The density and mean nearest-neighbour distance of 10 crystals of space group Pmmm follow, all computed in VASP with PBEsol.

| crystal | density (g/cm³) | mean nearest-neighbour distance (Å) |
|---|---|---|
| Na3Cu3P2 | 3.060 | 2.444 |
| CaCuSeO | 4.542 | 2.272 |
| Cs2Pb2I3Cl3 | 4.612 | 3.162 |
| Al3Ag | 4.798 | 2.813 |
| Ti2SiSnO8 | 4.989 | 1.902 |
| MnCrB4 | 5.652 | 1.888 |
| ZrNb3O8 | 5.758 | 2.026 |
| Zr2HfCr | 8.921 | 2.903 |
| Fe3Ni8Pt | 10.413 | 2.470 |
| FePd2Pt | 13.668 | 2.664 |

No clear trend links mean nearest-neighbour distance to density in this table. Of all entries, Cs2Pb2I3Cl3 has the largest mean nearest-neighbour distance, 3.162 Å, and MnCrB4 the smallest, 1.888 Å.